**Computed distance to the site's neighbours and density of states near the Fermi level for point defects in crystals that contain titanium**

All values in the table were calculated with PBEsol in Quantum ESPRESSO and give the distance to the site's neighbours and density of states near the Fermi level of 9 point defects in crystals that contain titanium.

| crystal | crystal structure | defect | mean distance to neighbours (Å) | DOS within 0.4 eV of the Fermi level (states/eV per atom) |
|---|---|---|---|---|
| ZrTiVN3 | P3m1 | 16.7% Cl | 2.6732 | 0.526 |
| TiAu2 | I4/mmm | 20% Zr, −0.8% biaxial strain in the (001) plane | 2.8379 | 0.605 |
| ZrTiTe4 | – | 25% Nb, sheet | 2.7931 | 0.487 |
| HfTi3N4 | R-3m | Bi-doped, cell of 32 atoms | 2.3422 | 0.389 |
| HfTiCN | I-4m2 | Bi-doped, cell of 32 atoms | 2.3930 | 0.266 |
| Hf2Ti3N5 | I4/mmm | 10% O | 2.1631 | 0.384 |
| Ti5S8 | C2/m | Cl-doped, cell of 26 atoms | 2.5574 | 0.565 |
| Ti5Si3 | P6_3/mcm | 16.7% Ge | 2.7162 | 0.693 |
| TiTaW2 | P-3m1 | 16.7% Hf | 2.9865 | 0.972 |

Where the distance to the site's neighbours is larger, the density of states near the Fermi level is mostly higher as well. One exception is ZrTiTe4 with 25% Nb, whose distance to the site's neighbours (2.7931 Å) is larger than that of Cl-doped Ti5S8 (2.5574 Å) while its density of states near the Fermi level (0.487 states/eV per atom) is lower than that of Cl-doped Ti5S8 (0.565 states/eV per atom). For the 3 crystals that contain hafnium, the mean density of states near the Fermi level is 0.346 states/eV per atom, compared with 0.641 states/eV per atom for the rest.